Calculated values of degrees of spin polarisation near the Fermi level for 10 crystals that contain lithium follow. Method: r2SCAN. Program: VASP. The column of mean atomic mass comes from the chemical formula alone.

| crystal | structure | mean atomic mass (u) | degree of spin polarisation (%) |
|---|---|---|---|
| LiLaRu2O6 | Imm2 | 44.40 | 100 |
| LiSmHg2 | Heusler | 139.62 | 63 |
| LiNiO2 | R-3m | 24.41 | 100 |
| LiFeO2 | I4_1/amd | 23.70 | 4 |
| Ca2LiRuO6 | I4/m | 28.42 | 98 |
| LiFeSb | P4/nmm | 61.52 | 31 |
| LiErHg2 | Heusler | 143.84 | 55 |
| LiCu2F6 | P321 | 27.56 | 100 |
| Li2CrSe2 | P-4m2 | 44.76 | 100 |
| LiNdHg2 | Heusler | 138.09 | 55 |

Across these crystals, the degree of spin polarisation near the Fermi level does not follow the mean atomic mass in any clear way.